### Young's modulus, volume per atom and bulk modulus, computed for crystals that contain silver

Listed here are 6 crystals that contain silver with their Young's modulus, volume per atom and bulk modulus. The values come from calculations with PBE, run in VASP 6.6.1. Slightly too large volumes, and hence slightly too low densities, are usual for PBE. Whether each of these crystals can actually be made is not shown by such calculations. Some of them exist only on paper.

```json
[
  {"crystal": "CsK3Ag2Bi2", "structure": "Pm", "Young's modulus (GPa)": 15.9, "volume per atom (Å³)": 39.5, "bulk modulus (GPa)": 14.1},
  {"crystal": "Cu3AgO2", "structure": "R-3m", "Young's modulus (GPa)": 27.2, "volume per atom (Å³)": 14.7, "bulk modulus (GPa)": 71.3},
  {"crystal": "Na4Ag2SbAs", "structure": "Amm2", "Young's modulus (GPa)": 36.9, "volume per atom (Å³)": 25.1, "bulk modulus (GPa)": 26.4},
  {"crystal": "NaLi4Ag3Se4", "structure": "P-43m", "Young's modulus (GPa)": 40.6, "volume per atom (Å³)": 21.0, "bulk modulus (GPa)": 40.2},
  {"crystal": "InAgPCl", "structure": "P3m1", "Young's modulus (GPa)": 44.4, "volume per atom (Å³)": 27.2, "bulk modulus (GPa)": 42.0},
  {"crystal": "Al2CuAg", "structure": "Imm2", "Young's modulus (GPa)": 94.3, "volume per atom (Å³)": 15.4, "bulk modulus (GPa)": 100.4}
]
```

Between Cu3AgO2, at 14.7 Å³, and CsK3Ag2Bi2, at 39.5 Å³, lie all other volumes per atom of the table. In most cases, a crystal whose bulk modulus is higher has a smaller volume per atom. Compared with Na4Ag2SbAs, InAgPCl has a higher bulk modulus, 42.0 GPa against 26.4 GPa. Even so, its volume per atom of 27.2 Å³ is larger than that of Na4Ag2SbAs, 25.1 Å³.